Crystals that contain antimony: minimum direct gaps

The following table gives minimum direct gaps for 12 crystals that contain antimony. These are calculated values, obtained with VASP at the HSEsol level. All structures were first relaxed at the PBEsol level. Mean atomic mass is included for reference. It is set by the formula and is not a calculated quantity.

| crystal | minimum direct gap (eV) | mean atomic mass (u) |
|---|---|---|
| Ga2InSb3 (P3m1) | 0.32 | 103.26 |
| AlIn2Sb2As (P3m1) | 0.17 | 95.84 |
| In2SbP (P-4m2) | 0.36 | 95.59 |
| In4SbP3 (I-42m) | 0.88 | 84.25 |
| AlGa2SbAs2 (P3m1) | 0.41 | 73.01 |
| ScPb2SbO6 (Fm-3m) | 3.79 | 67.71 |
| Al4Sb3P (P-43m) | 1.51 | 63.02 |
| Al3SbAs2 (Imm2) | 1.67 | 58.76 |
| GaBSbP (P3m1) | 1.58 | 58.32 |
| Al6SbAs5 (Cm) | 1.77 | 54.86 |
| B2SbAs (R3m) | 2.25 | 54.58 |
| Na3Sb (Fm-3m) | 1.13 | 47.68 |

The largest minimum direct gap belongs to ScPb2SbO6 (3.79 eV) and the smallest to AlIn2Sb2As (0.17 eV). The data suggest that the minimum direct gap is generally smaller for crystals with a higher mean atomic mass. Compare ScPb2SbO6 with Na3Sb: mean atomic mass 67.71 u against 47.68 u, minimum direct gap 3.79 eV against 1.13 eV. Here the higher mean atomic mass comes with a larger minimum direct gap, contrary to the tendency. The 4 crystals that contain indium have a mean minimum direct gap of 0.43 eV, against 1.76 eV for the remainder.